For 6 antimony-doped crystals, the maximum gap near the Fermi level and maximum atomic spin moment were calculated with HSEsol in VASP 6.6.1, and the results are collected in the following table. Relaxation of the crystal structures had been carried out with r2SCAN before the present calculations were made.

| crystal | crystal structure | defect | max. gap near the Fermi level (eV) | max. spin moment of an atom (μB) |
|---|---|---|---|---|
| MgCdTe2 | P3m1 | Sb-doped, cell of 36 atoms | 1.4 | 0.214 |
| SnS2 | – | Sb-doped, sheet, cell of 36 atoms | 0.9 | 0.234 |
| Zr2HfTiO8 | I-4 | Sb-doped, cell of 48 atoms | 2.9 | 0.252 |
| MgSiN2 | I-42d | Sb-doped, cell of 40 atoms | 1.8 | 0.283 |
| SiO2 | P6_322 | Sb-doped, cell of 36 atoms | 3.1 | 0.385 |
| MgRhF6 | R-3 | Sb-doped, cell of 32 atoms | 2.4 | 0.504 |

Among the crystals listed, Sb-doped MgRhF6 has the largest maximum atomic spin moment, at 0.504 μB, whereas the smallest maximum atomic spin moment, 0.214 μB, belongs to Sb-doped MgCdTe2. A tendency is seen for the maximum gap near the Fermi level to increase with the maximum atomic spin moment: crystals with a larger maximum atomic spin moment mostly show a larger maximum gap near the Fermi level. Comparison of Sb-doped SnS2 with Sb-doped MgCdTe2 shows a departure from this pattern. The maximum atomic spin moment of Sb-doped SnS2 is larger (0.234 μB compared with 0.214 μB), whereas its maximum gap near the Fermi level is smaller (0.9 eV compared with 1.4 eV).